## Crystals that contain palladium: calculated volume per atom and density

Calculations with the unnamed code at the PBE level yielded the volume per atom and density reported below for 14 crystals that contain palladium. The mean atomic mass is not a calculated result but follows directly from the chemical formula.

| crystal | volume per atom (Å³) | density (g/cm³) | mean atomic mass (u) |
|---|---|---|---|
| PdB3 (P6/mmm) | 8.91 | 6.5 | 34.71 |
| PdRu2B4 (P3m1) | 9.95 | 8.4 | 50.26 |
| Pd2IrSi2 (P4/mmm) | 15.48 | 9.9 | 92.25 |
| Cr2Pd (antifluorite) | 15.75 | 7.4 | 70.14 |
| Pd3S2 (P-3m1) | 16.24 | 7.8 | 76.68 |
| NiPdGe6 (Fm-3m) | 17.20 | 7.3 | 75.11 |
| PdRe2 (fluorite) | 17.49 | 15.2 | 159.61 |
| Sc3Pd (Fm-3m) | 20.57 | 4.9 | 60.32 |
| Ag2PdS2 (I-4m2) | 21.77 | 5.9 | 77.26 |
| PdRuGe3 (P4/mmm) | 23.48 | 6.0 | 85.08 |
| ZrPd2Se5 (P-3m1) | 24.17 | 6.0 | 87.36 |
| PdCl4 (Cmmm) | 25.53 | 3.2 | 49.64 |
| AgPdCl3 (P4mm) | 25.98 | 4.1 | 64.13 |
| GaInPdSe2 (P4/mmm) | 29.14 | 5.1 | 89.78 |

In general, a larger volume per atom goes along with a lower density in this set. For PdRe2 and PdB3 the tendency does not hold. With 17.49 Å³, the volume per atom of PdRe2 is larger than the 8.91 Å³ of PdB3, yet its density, 15.2 g/cm³, is higher than 6.5 g/cm³. Despite a larger volume per atom, PdRe2 is denser than PdB3. The reason is the heavier average atom of PdRe2, with a mean atomic mass of 159.61 u compared with 34.71 u for PdB3. An additional exception appears for ZrPd2Se5 and Sc3Pd, where the larger volume per atom belongs to ZrPd2Se5 (24.17 Å³, as opposed to 20.57 Å³) even though the density of ZrPd2Se5 is higher (6.0 g/cm³ compared with 4.9 g/cm³). The higher density of ZrPd2Se5 compared with Sc3Pd, despite its larger volume per atom, follows from its heavier atoms. The mean atomic mass is 87.36 u for ZrPd2Se5 and 60.32 u for Sc3Pd.